Using GPAW at the PBE level, we obtain the effective hole mass, lattice parameter a and formation energy for 10 crystals of space group Pmm2 that contain sulfur. The table below summarizes them. Unlike the other columns, the mean atomic mass requires no calculation, since the formula determines it.

```
crystal,mean atomic mass (u),hole mass (mₑ),a (Å),formation energy (eV/atom)
GePb3Te2SeS,132.56,0.16,4.35,-0.365
Pb4Te2SeS,149.38,0.12,4.45,-0.452
Pb2SeS,131.36,0.12,4.31,-0.544
MgCdHg2S4,83.27,0.27,4.19,-0.612
Mg2CdHgTe3S,97.06,0.25,4.54,-0.651
ZnCdSeS,72.21,0.24,4.07,-0.685
MgPbSeS,85.63,0.33,4.28,-0.817
MgMnSeS,47.57,0.46,4.11,-0.882
MgZnSeS,50.18,0.43,4.02,-1.036
CaCdSeS,65.88,2.16,4.39,-1.213
```

For the lattice parameter a, Mg2CdHgTe3S marks the upper end of the table at 4.54 Å, and MgZnSeS marks the lower end at 4.02 Å. The table shows a general tendency for the mean atomic mass to rise as the lattice parameter a rises.

Compare CaCdSeS with MgPbSeS. The lattice parameter a of CaCdSeS is larger (4.39 Å against 4.28 Å), while its mean atomic mass is lower (65.88 u against 85.63 u). The tendency fails again for Mg2CdHgTe3S and GePb3Te2SeS. Mg2CdHgTe3S has the larger lattice parameter a, 4.54 Å against 4.35 Å, while its mean atomic mass of 97.06 u remains lower than the 132.56 u we find for GePb3Te2SeS. The 3 crystals that contain tellurium have a mean lattice parameter a of 4.45 Å, the others one of 4.20 Å.